### Calculated volume per atom and density of crystals that contain phosphorus

The data set covers 7 crystals that contain phosphorus. For each of them the volume per atom and density were calculated in the unnamed code with r2SCAN+D3(BJ), and the results are listed in the table.

```
crystal,volume per atom (Å³),density (g/cm³)
AlB3P4 (Imm2),17.980,2.116
InPSe2S2 (C2),25.957,3.922
Zn2SiGeP4 (I-4),19.110,3.860
GaIn2AsP2 (Cc),24.257,4.977
Ca3Ag3AsP2 (P-62m),19.924,5.378
Nb2As3P (Cm),17.429,7.011
Ga2InAs2P (P3m1),23.393,5.147
```

In this table, the density and the volume per atom show no clear relation to each other. Throughout this data set, density is obtained by dividing the mean atomic mass in u by the volume per atom in Å³ and multiplying by 1.6605, which yields g/cm³. Averaged over the 4 crystals that contain arsenic, the density is 5.628 g/cm³. For the remaining crystals the mean is 3.299 g/cm³.